The table lists formation energy, density and band gap for 12 crystals of four elements, calculated with PW91 in SIESTA 5.4.2. With PW91, calculated band gaps tend to be smaller than measured values.

```json
[
  {"crystal": "HfMoCN", "structure": "P3m1", "formation energy (eV/atom)": -0.824, "density (g/cm³)": 11.2, "band gap (eV)": 0.0},
  {"crystal": "Cs2Pb2Br3Cl3", "structure": "P-4m2", "formation energy (eV/atom)": -1.612, "density (g/cm³)": 4.2, "band gap (eV)": 2.0},
  {"crystal": "GaInCu2O4", "structure": "P2/m", "formation energy (eV/atom)": -1.196, "density (g/cm³)": 6.1, "band gap (eV)": 0.3},
  {"crystal": "Ba2TiPbO6", "structure": "Fm-3m", "formation energy (eV/atom)": -2.490, "density (g/cm³)": 7.0, "band gap (eV)": 0.9},
  {"crystal": "Sr2LaTaO6", "structure": "P4/mmm", "formation energy (eV/atom)": -2.875, "density (g/cm³)": 6.0, "band gap (eV)": 0.0},
  {"crystal": "Cu2Ag3AuSn2", "structure": "Pm", "formation energy (eV/atom)": 0.046, "density (g/cm³)": 10.2, "band gap (eV)": 0.0},
  {"crystal": "Ti3Ni3Si2Ge", "structure": "P-6", "formation energy (eV/atom)": -0.752, "density (g/cm³)": 6.1, "band gap (eV)": 0.0},
  {"crystal": "TiTa2NbN4", "structure": "P2/m", "formation energy (eV/atom)": -1.376, "density (g/cm³)": 11.0, "band gap (eV)": 0.0},
  {"crystal": "BaCaTi2O6", "structure": "P4/mmm", "formation energy (eV/atom)": -3.279, "density (g/cm³)": 5.0, "band gap (eV)": 1.8},
  {"crystal": "Y2Al5InN8", "structure": "R-3m", "formation energy (eV/atom)": -1.169, "density (g/cm³)": 5.2, "band gap (eV)": 0.9},
  {"crystal": "TiV2WO8", "structure": "Pm", "formation energy (eV/atom)": -2.567, "density (g/cm³)": 6.0, "band gap (eV)": 0.0},
  {"crystal": "LiMnPO4", "structure": "Pnma", "formation energy (eV/atom)": -2.217, "density (g/cm³)": 3.4, "band gap (eV)": 2.4}
]
```

The density ranges from 3.4 g/cm³ for LiMnPO4 to 11.2 g/cm³ for HfMoCN. On the whole, the density is lower where the band gap is larger.

Compared with Sr2LaTaO6, Ba2TiPbO6 has the larger band gap (0.9 eV against 0.0 eV), yet its density of 7.0 g/cm³ is higher than the 6.0 g/cm³ of Sr2LaTaO6. Likewise, GaInCu2O4 has a larger band gap than TiV2WO8 (0.3 eV against 0.0 eV), and its density (6.1 g/cm³) is nonetheless higher than that of TiV2WO8 (6.0 g/cm³).